The density of states near the Fermi level and mean nearest-neighbour distance of films with (100) faces that contain ruthenium, calculated

This table holds density of states near the Fermi level and mean nearest-neighbour distance of 10 films with (100) faces that contain ruthenium, all worked out by calculation in GPAW with PBEsol.

\begin{tabular}{lrrrr}
\hline
crystal & crystal structure & film & DOS within 0.2 eV of the Fermi level (states/eV per atom) & mean nearest-neighbour distance (Å) \\
\hline
RuWO4(100) & Cmmm & 13.5 Å & 0.54 & 1.91 \\
RuP(100) & – & 8 Å, P at the surface & 0.80 & 2.31 \\
Ir2RuSi6(100) & I4/mmm & 3.9 Å & 0.52 & 2.37 \\
Ru3SbP2(100) & – & 8 Å, Sb at the surface & 0.77 & 2.38 \\
NiRuGe2(100) & P2\_1 & 14.1 Å & 0.43 & 2.42 \\
Co2Ru(100) & C2/m & 9.0 Å & 1.28 & 2.42 \\
Al4CuRu(100) & P2\_1/m & 12.4 Å & 0.47 & 2.48 \\
Al3NiRu2(100) & Cmmm & 4.1 Å & 0.97 & 2.51 \\
AlCuRu2(100) & Pmn2\_1 & 8.6 Å & 0.89 & 2.54 \\
Al6CuRu2(100) & C2/m & 4.2 Å & 0.51 & 2.57 \\
\hline
\end{tabular}

There is no clear relation between the density of states near the Fermi level and the mean nearest-neighbour distance in this table. At the top of the range in mean nearest-neighbour distance stands Al6CuRu2(100), with 2.57 Å. At the bottom stands RuWO4(100), with 1.91 Å.